## Density and volume per atom in crystals of space group R-3, calculated values

Below are 15 crystals of space group R-3. The columns give their density and volume per atom. These values come from PET-OMat-S calculations in UPET 0.3.1. Mean atomic mass is taken from the formula. It is not part of the computed results.

| crystal | mean atomic mass (u) | density (g/cm³) | volume per atom (Å³) |
|---|---|---|---|
| La2MgWO6 | 58 | 7.398 | 13.062 |
| Cr2Te3 | 97 | 6.380 | 25.339 |
| W3MoO12 | 52 | 6.121 | 14.232 |
| Li2NbBiO6 | 41 | 5.829 | 11.731 |
| NiMo6S8 | 59 | 5.542 | 17.795 |
| Cr2Se3 | 68 | 5.486 | 20.637 |
| Sr6Li2SbAsO12 | 42 | 5.003 | 14.005 |
| Ba2TaAsS6 | 72 | 4.954 | 24.230 |
| CdSnF6 | 43 | 4.282 | 16.731 |
| CaSnB2O6 | 28 | 4.022 | 11.412 |
| MgCdC2O6 | 26 | 3.956 | 10.777 |
| Cr2S3 | 40 | 3.899 | 17.050 |
| CdFe2Sb2P6O24 | 30 | 3.739 | 13.164 |
| LiNbS3 | 39 | 3.249 | 20.035 |
| RbAlC2O6 | 23 | 3.056 | 12.631 |

The largest volume per atom belongs to Cr2Te3, with 25.339 Å³. The smallest belongs to MgCdC2O6, with 10.777 Å³. Crystals with a larger volume per atom mostly have a higher mean atomic mass as well. This is a tendency, not a strict rule. Compare LiNbS3 with La2MgWO6. The volume per atom is larger for LiNbS3, at 20.035 Å³ against 13.062 Å³. The mean atomic mass of LiNbS3, 39 u, is nevertheless lower than that of La2MgWO6, 58 u. Among the crystals here, 8 contain oxygen. For these, the volume per atom averages 12.627 Å³. For all others it averages 20.260 Å³.